Computed gap between filled and empty levels and defect formation energy for point defects in crystals that contain gallium

This table contains gap between filled and empty levels and defect formation energy of 13 point defects in crystals that contain gallium, computed at the PBEsol level with CP2K 2026.2.

```
crystal     crystal structure                                                                        defect  gap between filled and empty levels (eV)  defect formation energy (eV)
Al2GaAs3                I-4m2                                             Ga interstitial, cell of 31 atoms                                      0.00                          2.55
Ga3In2As4P                R3m                                    As vacancy (site 4 of 4), cell of 29 atoms                                      0.00                          2.71
AlGaS3                   C2/m                                             Li interstitial, cell of 31 atoms                                      0.00                         −1.04
Ga2CS                      Cm  S-on-C antisite, +3.6% biaxial strain in the (10-10) plane, cell of 32 atoms                                      0.00                         −1.05
Ga2SbAs                 P-4m2         As vacancy, +2.4% biaxial strain in the (001) plane, cell of 31 atoms                                      0.00                          2.69
ScGaInN3                 P3m1                                              N interstitial, cell of 25 atoms                                      0.00                          3.04
GaAlP2                    R3m                           P vacancy (next to 3 Al and 1 Ga), cell of 27 atoms                                      0.00                          3.91
AlGaSbAs                  R3m                                           Al-on-Ga antisite, cell of 28 atoms                                      0.00                         −0.18
GaInP2                    R3m                                            P-on-In antisite, cell of 28 atoms                                      0.30                          1.60
Al2GaSb3                 P3m1                             Ga-on-Al antisite (site 2 of 2), cell of 24 atoms                                      0.44                          0.00
AlGaIn2O6                  R3                                     O vacancy (site 1 of 2), cell of 39 atoms                                      1.45                          4.47
AlGa3GeO8                  Cm                                     O vacancy (site 5 of 8), cell of 25 atoms                                      1.60                          5.69
MgAlGaSe4                 I-4                                           Ga-on-Al antisite, cell of 35 atoms                                      2.06                          0.62
```

The defect formation energy is highest for the O vacancy in AlGa3GeO8 and lowest for the S-on-C antisite in Ga2CS, with values of 5.69 eV and −1.05 eV respectively. The defect formation energy and the gap between filled and empty levels do not appear to be related in any clear way here.